Computed band gap, electron affinity and ionisation energy for a set of films with (010) faces

For 13 films with (010) faces, the table reports the band gap, electron affinity and ionisation energy. All entries come from LDA calculations that we run in VASP. We relax all crystal structures with r2SCAN before these calculations.

| crystal | crystal structure | film | band gap (eV) | electron affinity (eV) | ionisation energy (eV) |
|---|---|---|---|---|---|
| ZnCd2Te2Se(010) | Imm2 | 4.4 Å | 1.4 | 4.1 | 5.454 |
| Al4GaSb5(010) | Imm2 | 10.9 Å | 0.5 | 4.4 | 4.958 |
| InAgS2(010) | Pna2_1 | 12.3 Å | 1.0 | 5.0 | 6.009 |
| Na5LiC6(010) | Imm2 | 6.1 Å | 3.4 | 1.5 | 4.890 |
| Sc4InN5(010) | Immm | 9.0 Å | 0.6 | 3.6 | 4.215 |
| Na3In2CoO6(010) | C2/m | 9.4 Å | 0.5 | 3.6 | 4.045 |
| Na2HfZnO4(010) | C2/m | 7.8 Å | 1.5 | 2.9 | 4.454 |
| V2O5(010) | Pmmn | 11.7 Å | 1.1 | 5.9 | 6.914 |
| NaCdSb(010) | Pnma | 11.8 Å | 0.2 | 3.9 | 4.127 |
| Cd2TeSe(010) | Pmn2_1 | 8.9 Å | 1.2 | 4.5 | 5.665 |
| GeSnN2(010) | Ima2 | 11.5 Å | 0.6 | 4.0 | 4.670 |
| CaH2(010) | Pnma | 7.1 Å | 2.9 | 1.8 | 4.728 |
| Ge2Sb2Te5(010) | Cm | 12.0 Å | 0.5 | 4.3 | 4.789 |

A higher ionisation energy mostly goes with a larger electron affinity in this set. The trend does not hold for Na5LiC6(010) and NaCdSb(010). Although the ionisation energy of Na5LiC6(010) is higher (4.890 eV against 4.127 eV), its electron affinity is smaller (1.5 eV against 3.9 eV). Although the ionisation energy of CaH2(010) (4.728 eV) is close to that of Ge2Sb2Te5(010) (4.789 eV), their electron affinity differs clearly, at 1.8 eV and 4.3 eV. Of all entries, V2O5(010) shows the largest electron affinity, at 5.9 eV, while Na5LiC6(010) shows the smallest electron affinity, at 1.5 eV. We split the table into the 4 crystals that contain sodium and the others. Their mean electron affinity is 3.0 eV and 4.2 eV, respectively.